### Surface energy, electron affinity and band gap of films with (11-20) faces that contain sulfur

For each of 10 films with (11-20) faces that contain sulfur, the surface energy, electron affinity and band gap were calculated with PBEsol, using VASP, and are entered in the table.

```
crystal           crystal structure    film  surface energy (J/m²)  electron affinity (eV)  band gap (eV)
MnZnS2(11-20)                  P3m1   7.7 Å                   0.48                   4.543           0.47
MgHg2Te2S(11-20)               P3m1   8.9 Å                   0.19                   4.350           1.06
BaS(11-20)                NiAs type   6.6 Å                   0.70                   2.399           1.47
ZnHgS2(11-20)                   R3m   5.9 Å                   0.34                   4.304           1.53
AlAgS2(11-20)                  P3m1  15.7 Å                   0.41                   4.247           1.54
BaZrS3(11-20)                  P3m1   8.9 Å                   0.22                   2.767           1.62
MgZn3HgS5(11-20)                R3m   7.8 Å                   0.42                   4.005           1.93
LiAlS2(11-20)                   R3m   5.6 Å                   0.47                   4.172           2.00
MgZn2S3(11-20)                 P3m1   7.7 Å                   0.53                   3.452           2.69
Zn3BeSeS3(11-20)               P3m1   3.7 Å                   0.33                   2.979           3.39
```

BaS(11-20) has the highest surface energy, at 0.70 J/m². MgHg2Te2S(11-20) has the lowest, at 0.19 J/m². Plotted against the electron affinity, the surface energy would show no clear pattern for these entries.